## Worked example: mean nearest-neighbour distance and density of crystals that contain vanadium

Let us work through a set of 11 crystals that contain vanadium. Their mean nearest-neighbour distance and density were calculated with the unnamed plane-wave code at the PBE level and are listed below. The mean atomic mass is not a result of the calculations. It follows directly from the chemical formula.

| crystal | structure | mean atomic mass (u) | mean nearest-neighbour distance (Å) | density (g/cm³) |
|---|---|---|---|---|
| NbVS4 | Pmma | 45 | 2.2677 | 2.70 |
| Sc3V3N8 | P-6 | 29 | 1.8313 | 3.23 |
| V2MnCuO7 | C2 | 30 | 1.7644 | 3.91 |
| ScTi2V | Pmm2 | 48 | 2.7957 | 4.47 |
| TiV3O8 | Cmmm | 27 | 1.9203 | 4.49 |
| VO2 | P2_1/c | 28 | 1.9299 | 4.91 |
| TiV3SnC3 | P3m1 | 44 | 2.0635 | 5.21 |
| GdVO4 | I4_1/amd | 45 | 1.8279 | 5.36 |
| V5SiB2 | I4/mcm | 38 | 2.1836 | 5.63 |
| HfVZn6 | P4/mmm | 78 | 2.7230 | 8.47 |
| VPt3 | Cu3Au type | 159 | 2.7711 | 17.55 |

If we sort by mean nearest-neighbour distance, ScTi2V comes out on top with 2.7957 Å and V2MnCuO7 ends up last with 1.7644 Å. In most rows, the mean atomic mass is higher when the mean nearest-neighbour distance is larger. This is a tendency rather than a strict rule. Compare TiV3O8 and V2MnCuO7. TiV3O8 has the larger mean nearest-neighbour distance, 1.9203 Å against 1.7644 Å. But its mean atomic mass, 27 u, is lower than the 30 u of V2MnCuO7.